The table below lists the formation energy, mean nearest-neighbour distance and density of 14 crystals that contain phosphorus, calculated with revTPSS in VASP. Unlike the other columns, the mean atomic mass followed directly from the formula.

\begin{tabular}{lrrrr}
\hline
crystal & formation energy (eV/atom) & mean atomic mass (u) & mean nearest-neighbour distance (Å) & density (g/cm³) \\
\hline
Na3P (ReO3 type) & -0.24 & 25 & 2.757 & 0.990 \\
K4SnP2 (R-3m) & -0.18 & 48 & 2.996 & 2.146 \\
Na3PS4 (P-42\_1c) & -0.94 & 29 & 2.358 & 2.201 \\
Ca2PBr (P-6m2) & -1.43 & 48 & 2.883 & 2.495 \\
Ca3P2O8 (R-3m) & -2.90 & 24 & 1.727 & 3.439 \\
InB3P4 (P-43m) & 0.11 & 34 & 2.098 & 3.805 \\
Zn2PBr (P-6m2) & -0.03 & 60 & 2.482 & 4.691 \\
AlIn3SbAsP2 (Pm) & -0.14 & 79 & 2.541 & 4.800 \\
Ti2PBr (P-6m2) & -0.91 & 52 & 2.521 & 5.207 \\
In4SbAs2P (Pmm2) & -0.12 & 95 & 2.633 & 5.374 \\
In5Sb4P (R3m) & -0.03 & 109 & 2.750 & 5.463 \\
Ag3P (ReO3 type) & 0.41 & 89 & 2.374 & 5.498 \\
HfTiPC (P3m1) & -0.94 & 67 & 2.306 & 8.110 \\
Lu4Sb3P (Pm-3m) & -1.14 & 137 & 2.955 & 8.820 \\
\hline
\end{tabular}

On the whole, the density tended to be higher where the mean atomic mass was higher. The trend did not hold for K4SnP2 and Ca3P2O8: K4SnP2 had the higher mean atomic mass (48 u, against 24 u for Ca3P2O8), but its density, 2.146 g/cm³, was lower than that of Ca3P2O8, 3.439 g/cm³. Although the atoms of K4SnP2 were heavier, it was the less dense of the two, because they took up more room: 37.25 Å³ per atom against 11.52 Å³ for Ca3P2O8. We split the table into the 4 crystals that contain antimony and the rest. Their mean densities were 6.114 g/cm³ and 3.858 g/cm³. The density ranged from 0.990 g/cm³ for Na3P to 8.820 g/cm³ for Lu4Sb3P.